### Phosphorus vacancies compared by maximum atomic spin moment, maximum shift of a host atom and outward shift of the neighbours

We report here the maximum atomic spin moment, maximum shift of a host atom and outward shift of the neighbours of 12 phosphorus vacancies. Each value comes from an r2SCAN calculation run in the unnamed code.

```
crystal     crystal structure                                               defect  max. spin moment of an atom (μB)  max. shift of a host atom (Å)  mean outward shift of neighbours (Å)
ZrFe4P2              P4_2/mnm                          P vacancy, cell of 27 atoms                              2.74                           0.20                                  -0.1
LiNiP2O7                   C2                          P vacancy, cell of 32 atoms                              1.60                           1.23                                  -0.1
Li6PBrO5                F-43m                          P vacancy, cell of 51 atoms                              1.15                           0.12                                  -0.1
Cu2WP2Cl2                   –                   P vacancy, sheet, cell of 27 atoms                              0.31                           0.79                                  -0.1
Al3B2AsP4                 R3m            P vacancy (site 3 of 4), cell of 39 atoms                              0.31                           0.29                                   0.3
Ga2InP3                P6_3mc  P vacancy (next to 1 Ga and 3 In), cell of 35 atoms                              0.15                           0.34                                  -0.3
Al6GaP7                    Cm            P vacancy (site 6 of 7), cell of 41 atoms                              0.15                           0.24                                  -0.2
Al5GaAs2P4               P3m1            P vacancy (site 4 of 4), cell of 35 atoms                              0.11                           0.44                                  -0.2
Al2Ga4InP7                R3m            P vacancy (site 1 of 7), cell of 41 atoms                              0.10                           0.75                                  -0.2
Al4AsP3                  Amm2            P vacancy (site 2 of 2), cell of 31 atoms                              0.08                           0.40                                  -0.1
AlGa3InP5                 R3m            P vacancy (site 3 of 5), cell of 39 atoms                              0.06                           0.44                                  -0.1
AlP               zinc blende                          P vacancy, cell of 53 atoms                              0.05                           0.13                                  -0.1
```

No clear connection between the maximum atomic spin moment and the outward shift of the neighbours can be seen in these data. Averaged over the 7 crystals that contain aluminium, the maximum atomic spin moment is 0.12 μB. For the remaining crystals the average is 1.19 μB.